# Calculated distance to the site's neighbours and change in volume per atom of point defects in crystals that contain germanium

For 10 point defects in crystals that contain germanium, the distance to the site's neighbours and change in volume per atom were calculated in VASP at the PBEsol level and are listed in the table.

```
crystal    crystal structure                                              defect  mean distance to neighbours (Å)  change in volume (%)
GeO2                  P3_121                                            16.7% Ga                           1.8361                  1.18
ZnGeN2                   R3m                           V-doped, cell of 28 atoms                           1.9186                 -0.13
RbLaGe2O6             P4/mmm                                             16.7% N                           1.9280                  2.03
Si3Ge3C2                Pmm2                                             16.7% B                           2.0129                 -6.85
Si4GeC                    Pm                          Ga-doped, cell of 36 atoms                           2.0383                  0.82
Si13Ge                   R3m                                             2.56% P                           2.3370                 -0.64
Si5Ge2                  R-3m                                              25% Ga                           2.4258                  0.19
GeSn                    R-3m                                             12.5% P                           2.5992                  0.12
Si4Ge                   R-3m                                            12.5% Mg                           2.6999                  5.47
GeTe                     R3m  6.25% Au, −1.6% biaxial strain in the (0001) plane                           2.9222                 -1.07
```

GeTe with 6.25% Au has the largest distance to the site's neighbours, at 2.9222 Å. GeO2 with 16.7% Ga has the smallest, at 1.8361 Å. We see no clear link between the change in volume per atom and the distance to the site's neighbours among these crystals.